# Results for crystals of two elements: Fermi velocity and mean nearest-neighbour distance

We computed Fermi velocity and mean nearest-neighbour distance with optB88-vdW in Quantum ESPRESSO 7.5 for 16 crystals of two elements, and the table gives the results. Unlike the other columns, the mean atomic mass needs no calculation, since the formula fixes it.

| crystal | structure | mean atomic mass (u) | mean Fermi velocity (×10⁵ m/s) | mean nearest-neighbour distance (Å) |
|---|---|---|---|---|
| CuO | P4_2/mmc | 39.77 | 2.99 | 1.95 |
| WN | NiAs type | 98.92 | 7.88 | 2.20 |
| WN | WC type | 98.92 | 6.86 | 2.21 |
| CuSe | P4_2/mmc | 71.26 | 7.16 | 2.42 |
| CoSe | NiAs type | 68.95 | 3.06 | 2.46 |
| WSi2 | fluorite | 80.00 | 4.73 | 2.56 |
| MoAs | NiAs type | 85.44 | 4.98 | 2.56 |
| AgMo | Cmmm | 101.91 | 5.47 | 2.66 |
| CuAu3 | Cmmm | 163.61 | 10.78 | 2.83 |
| ZnAu3 | Cmmm | 164.07 | 9.10 | 2.84 |
| MgAu | CsCl type | 110.64 | 13.15 | 2.85 |
| HgSe | rock salt | 139.78 | 6.21 | 2.90 |
| AgAu3 | Cmmm | 174.69 | 11.97 | 2.93 |
| ScAg | CsCl type | 76.41 | 4.33 | 2.96 |
| LiMg | CsCl type | 15.62 | 8.94 | 2.97 |
| MgSc | CsCl type | 34.63 | 2.97 | 3.09 |

If you compare crystals two at a time, the one with the higher Fermi velocity mostly also has the higher mean atomic mass. The tendency does not hold for LiMg compared with WSi2. Although the Fermi velocity of LiMg is higher, at 8.94 ×10⁵ m/s against 4.73 ×10⁵ m/s, its mean atomic mass of 15.62 u is lower than the 80.00 u of WSi2.

With Fermi velocities of 9.10 ×10⁵ m/s and 8.94 ×10⁵ m/s, ZnAu3 and LiMg are almost alike in this respect, yet their mean atomic masses differ clearly (164.07 u and 15.62 u). Looking at the Fermi velocity, MgAu sits at the top with 13.15 ×10⁵ m/s, while MgSc is at the bottom with 2.97 ×10⁵ m/s.